Lattice parameter a and transverse speed of sound across crystals of space group I-42m that contain tellurium

Listed here are 12 crystals of space group I-42m that contain tellurium together with their lattice parameter a and transverse speed of sound, each obtained from a PBEsol calculation in the unnamed code. These results say nothing about whether each crystal can be made, and some of the structures exist only on paper.

\begin{tabular}{lrr}
\hline
crystal & a (Å) & transverse speed of sound (km/s) \\
\hline
TlAgHg2Te4 & 6.4890 & 1.34 \\
AlNi2AgTe4 & 5.9217 & 1.36 \\
Li2HgSiTe4 & 6.1642 & 1.38 \\
CdAu2SnTe4 & 6.4094 & 1.39 \\
Au2HgSiTe4 & 6.3095 & 1.42 \\
CdAu2GeTe4 & 6.3307 & 1.42 \\
InAgHg2Te4 & 6.4712 & 1.43 \\
CdAu2SiTe4 & 6.2823 & 1.50 \\
NaMg2AlTe4 & 6.7531 & 1.52 \\
Ga2HgTe4 & 5.9378 & 1.59 \\
Mg2ZnHgTe4 & 6.3628 & 1.64 \\
Zn2AlCuTe4 & 6.0300 & 2.12 \\
\hline
\end{tabular}

Plotted against each other, the transverse speed of sound and the lattice parameter a of these crystals scatter without a clear trend.